Computed elastic constant C12, elastic constant C11 and Poisson's ratio for crystals that contain palladium

Below are 8 crystals that contain palladium with their elastic constant C12, elastic constant C11 and Poisson's ratio. All values were calculated with rev-vdW-DF2 using CP2K.

<table>
<tr><th>crystal</th><th>C12 (GPa)</th><th>C11 (GPa)</th><th>Poisson's ratio</th></tr>
<tr><td>LiPd2Sn (Heusler)</td><td>103</td><td>106.8</td><td>0.420</td></tr>
<tr><td>LiPd2Sb (Heusler)</td><td>98</td><td>113.9</td><td>0.394</td></tr>
<tr><td>PdPb (NiAs type)</td><td>69</td><td>94.7</td><td>0.368</td></tr>
<tr><td>Pd3Sn (Cu3Au type)</td><td>121</td><td>204.7</td><td>0.334</td></tr>
<tr><td>LaPd3 (Cu3Au type)</td><td>89</td><td>171.5</td><td>0.316</td></tr>
<tr><td>YPd3 (Cu3Au type)</td><td>109</td><td>193.0</td><td>0.311</td></tr>
<tr><td>LuPd3 (Cu3Au type)</td><td>121</td><td>212.8</td><td>0.310</td></tr>
<tr><td>ZrPd3 (Cu3Au type)</td><td>141</td><td>272.9</td><td>0.301</td></tr>
</table>

There is a general tendency here: the Poisson's ratio is mostly lower where the elastic constant C11 is higher. Compare LiPd2Sn with PdPb. Although the elastic constant C11 of LiPd2Sn is higher (106.8 GPa against 94.7 GPa), its Poisson's ratio is higher, at 0.420 against 0.368. The Poisson's ratio ranges from 0.301 for ZrPd3 up to 0.420 for LiPd2Sn. The mean Poisson's ratio is 0.314 across the 5 crystals that belong to the Cu3Au type, compared with 0.394 across the others.